**Computed band gaps across crystals of space group C2/m that contain sulfur**

For 8 crystals of space group C2/m that contain sulfur we calculated the band gaps with LDA in FLEUR, and the results are in the table below. The crystal structures had been relaxed with rev-vdW-DF2 before these calculations. Keep in mind that the mean atomic mass is worked out from the formula alone.

| crystal | band gap (eV) | mean atomic mass (u) |
|---|---|---|
| PtSnS4 | 0.6 | 73.7 |
| GeSnBi4S8 | 0.4 | 91.7 |
| Sn2H2S | 0.3 | 54.3 |
| CdSn3S4 | 0.2 | 74.6 |
| MoSn2S6 | 0.0 | 58.4 |
| ZrSnS4 | 0.0 | 56.4 |
| Pt3Se4S2 | 0.0 | 107.2 |
| PtSeS | 0.0 | 102.0 |

PtSnS4 and CdSn3S4 are a good example that a similar mean atomic mass does not mean a similar band gap: 73.7 u and 74.6 u, but 0.6 eV and 0.2 eV. For these crystals, knowing the mean atomic mass tells you little about the band gap.